Below are the distance to the site's neighbours and change in volume per atom of 14 point defects in crystals that contain tungsten. These were computed, not measured. We used PET-OMat-S+D3(BJ) as run in UPET.

| crystal | crystal structure | defect | mean distance to neighbours (Å) | change in volume (%) |
|---|---|---|---|---|
| WSnSeS3 | P3m1 | Bi-doped, −1% biaxial strain in the (0001) plane, cell of 24 atoms | 2.8801 | 0.750 |
| W4TeSe7 | P3m1 | I-doped, cell of 48 atoms | 2.7380 | 1.104 |
| WSeS | C2/m | Br-doped, cell of 24 atoms | 2.5918 | 1.100 |
| WMoTe2Se2 | P3m1 | V-doped, cell of 24 atoms | 2.5890 | -0.613 |
| WMoTeS3 | P3m1 | As-doped, cell of 24 atoms | 2.5601 | -0.132 |
| WSe2 | P6_3/mmc | Al-doped, cell of 24 atoms | 2.5444 | 0.766 |
| W3MoS8 | Pmm2 | Se-doped, cell of 24 atoms | 2.5244 | 0.839 |
| W2SeS3 | P-3m1 | 8.33% Nb | 2.5029 | 0.460 |
| WMoSe2S2 | P3m1 | Cl-doped, +1.5% biaxial strain in the (0001) plane, cell of 24 atoms | 2.4942 | 0.223 |
| W2Mo3Se7S3 | Cm | Cl-doped, cell of 30 atoms | 2.4692 | 0.468 |
| W3MoTe2Se6 | Pmm2 | P-doped, cell of 24 atoms | 2.4445 | -0.703 |
| ZnCdW2O8 | P2 | 12.5% F | 2.3150 | 2.972 |
| WMoO4 | P-6m2 | Bi-doped, cell of 24 atoms | 2.2898 | 4.782 |
| HfWO5 | Pmm2 | 5% N | 1.7913 | 0.698 |

- Of all the crystals, Bi-doped WMoO4 reached the largest change in volume per atom: 4.782 %. P-doped W3MoTe2Se6 had the smallest change in volume per atom: -0.703 %.
- We looked for a link between distance to the site's neighbours and change in volume per atom. The table showed none that was clear.
- The mean change in volume per atom was 2.817 % for the 3 crystals that contain oxygen. It was 0.387 % for all other crystals.